Let's start with the table. It has 10 crystals of the WC type, and the density of states near the Fermi level, lattice parameter a, formation energy and basal-plane thermal expansion coefficient at 300 K for each come from calculations with PBEsol in VASP 6.6.1.

```
crystal,DOS within 0.2 eV of the Fermi level (states/eV per atom),a (Å),formation energy (eV/atom),basal-plane thermal expansion coefficient at 300 K (×10⁻⁶/K)
CuRu,1.2,2.61,0.3419,7
LiIr,0.6,2.64,-0.1954,6
VN,0.2,2.71,-1.4059,5
AlNi,0.4,2.73,-0.4755,14
LiPd,0.3,2.74,-0.3988,12
AlCu,0.2,2.76,-0.1317,21
MoC,0.2,2.89,-0.2250,4
WSi,0.3,3.11,-0.1392,1
MoP,0.4,3.21,-0.7568,5
TiS,0.2,3.22,-1.6391,8
```

Among these crystals, AlCu has the largest basal-plane thermal expansion coefficient at 300 K, 21 ×10⁻⁶/K, while WSi has the smallest, 1 ×10⁻⁶/K. Knowing the lattice parameter a of a crystal in this table doesn't really tell you much about its basal-plane thermal expansion coefficient at 300 K. For LiPd and AlCu the lattice parameter a hardly differs (2.74 Å and 2.76 Å), while the basal-plane thermal expansion coefficient at 300 K clearly does (12 ×10⁻⁶/K and 21 ×10⁻⁶/K).